Calculated formation energies for crystals that contain tantalum

The table lists the formation energies of 11 crystals that contain tantalum, calculated with r2SCAN in VASP. Mean atomic mass is set by the formula alone and is not a calculated quantity.

```
crystal             formation energy (eV/atom)  mean atomic mass (u)
TaV2 (cubic Laves)                     -0.1203                 94.28
TaNbCrMoC2 (P3m1)                      -0.3029                 74.30
TaW2MoSi8 (P2/m)                       -0.3514                 72.44
HfTaSiGe (P2_1/m)                      -0.4945                115.04
Ta2NbC3 (Cmcm)                         -0.7230                 81.81
TaNbMo2P4 (Pmm2)                       -0.8726                 73.71
Hf3Ta2N5 (C2/m)                        -1.6128                 96.74
Sc3Ta2N3O4 (I-4m2)                     -2.2277                 50.23
Ta2NbWO8 (P-1)                         -2.6132                 63.89
TaNbO5 (I4mm)                          -2.8610                 50.55
TiTa2CrO8 (Imm2)                       -3.0181                 49.15
```

In this set, the formation energy is highest for TaV2 (-0.1203 eV/atom) and lowest for TiTa2CrO8 (-3.0181 eV/atom). As the mean atomic mass rises, the formation energy mostly rises too, though not in every case.

Hf3Ta2N5 runs against this trend: its mean atomic mass is higher than that of TaW2MoSi8 (96.74 u against 72.44 u), yet its formation energy, at -1.6128 eV/atom, is lower than the -0.3514 eV/atom of TaW2MoSi8. Taken as a group, the 4 crystals that contain oxygen have a mean formation energy of -2.6800 eV/atom, while the others have one of -0.6396 eV/atom.